# Point defects in crystals that contain hafnium: distance to the site's neighbours, change in volume per atom and density of states near the Fermi level

For each of 10 point defects in crystals that contain hafnium, the table gives distance to the site's neighbours, change in volume per atom and density of states near the Fermi level. The values come from calculations with SCAN, carried out in VASP 6.6.1.

```
crystal     crystal structure                                           defect  mean distance to neighbours (Å)  change in volume (%)  DOS within 0.4 eV of the Fermi level (states/eV per atom)
Hf4C3N                   R-3m                                           25% Zr                           2.3477                 1.560                                                      0.138
Hf4NbC5                I4/mmm                                            10% O                           2.3268                −0.477                                                      0.206
HfN                 rock salt                                          12.5% S                           2.4683                 6.305                                                      0.238
HfTiN2                 P4/mmm                                            25% C                           2.1977                 1.637                                                      0.337
HfNbWC3                  P3m1                                          16.7% N                           2.2862                −0.185                                                      0.313
Zr4Hf3C2N5               I4mm                                            20% O                           2.3149                 0.004                                                      0.283
ZrHf2TiSi8               C222                                         12.5% Al                           2.7794                 1.924                                                      0.396
Hf2Ti3C2N3                 Cm                                           25% Si                           2.4030                 5.829                                                      0.321
HfC                    I4/mmm  25% Sc, +0.5% biaxial strain in the (001) plane                           2.3247                 0.272                                                      0.260
HfFe2             cubic Laves                                           25% Ta                           2.8850                −1.712                                                      0.594
```

In this set, the density of states near the Fermi level shows no clear dependence on the distance to the site's neighbours. Across the table, the density of states near the Fermi level ranges from 0.138 states/eV per atom for Hf4C3N with 25% Zr to 0.594 states/eV per atom for HfFe2 with 25% Ta. The 6 crystals that contain carbon have a mean density of states near the Fermi level of 0.254 states/eV per atom, the remaining ones a mean of 0.391 states/eV per atom.